# Longitudinal speed of sound and Grüneisen parameter of crystals of space group P-43m

The table below gives longitudinal speed of sound and Grüneisen parameter for 12 crystals of space group P-43m, calculated with PBEsol using VASP.

| crystal | longitudinal speed of sound (km/s) | Grüneisen parameter at 300 K |
|---|---|---|
| BeHg3Te4 | 3.04 | 0.8 |
| BeCd3Te4 | 3.46 | 0.7 |
| Zn3CdTe4 | 3.60 | 0.8 |
| GaIn3Sb4 | 3.63 | 0.6 |
| Cd4TeS3 | 3.86 | 0.5 |
| In4SbAs3 | 3.87 | 0.6 |
| Mg4AgPd3Sb4 | 4.33 | 1.8 |
| YSc3Pt4Sb4 | 4.56 | 1.8 |
| Mg4Cu4Sn3Sb | 4.61 | 1.7 |
| Li4Zn3CdAs4 | 4.76 | 1.3 |
| Al4Sb3P | 5.13 | 0.5 |
| GaB3P4 | 9.12 | 0.7 |

Sorting by Grüneisen parameter does not put the crystals in any recognisable order of longitudinal speed of sound. On average, the longitudinal speed of sound is 3.49 km/s for the 4 crystals that contain tellurium, and 5.00 km/s for the rest. The highest longitudinal speed of sound here is that of GaB3P4, 9.12 km/s, and the lowest is that of BeHg3Te4, 3.04 km/s.